**Calculated density of states near the Fermi level and distance to the site's neighbours of chlorine-doped crystals**

For 13 chlorine-doped crystals, the density of states near the Fermi level and distance to the site's neighbours were calculated with PBE in the unnamed code, and the results are collected in the table.

```
crystal	crystal structure	defect	DOS within 0.4 eV of the Fermi level (states/eV per atom)	mean distance to neighbours (Å)
Mn2NF	R-3m	Cl-doped, cell of 28 atoms	0.64	2.682
ScGa2InSe6	P-3m1	Cl-doped, cell of 30 atoms	0.37	2.597
ZrHfN2	P-1	Cl-doped, cell of 32 atoms	0.34	2.547
Hf2CN	C2/m	Cl-doped, cell of 32 atoms	0.26	2.541
Hf2W2C3	R-3m	Cl-doped, cell of 28 atoms	0.48	2.541
HfTaC2	R-3m	Cl-doped, cell of 28 atoms	0.25	2.535
TaNbW2S8	–	Cl-doped, sheet, cell of 36 atoms	0.38	2.529
Zr6CN3	R3	Cl-doped, cell of 40 atoms	0.51	2.490
WMoTe4	–	Cl-doped, sheet, cell of 36 atoms	0.27	2.482
W2MoN3	R32	Cl-doped, cell of 24 atoms	0.51	2.439
WMoN2	P6_3/mmc	Cl-doped, cell of 32 atoms	0.48	2.364
BaSrRu2O6	Amm2	Cl-doped, cell of 30 atoms	0.57	2.275
SrCa2Cu3O6	Cmmm	Cl-doped, cell of 24 atoms	0.17	2.215
```

In this table, the distance to the site's neighbours and the density of states near the Fermi level show no clear relation to each other. Although their distance to the site's neighbours is almost identical, at 2.541 Å for Cl-doped Hf2W2C3 and 2.535 Å for Cl-doped HfTaC2, the two differ clearly in density of states near the Fermi level, with 0.48 states/eV per atom and 0.25 states/eV per atom.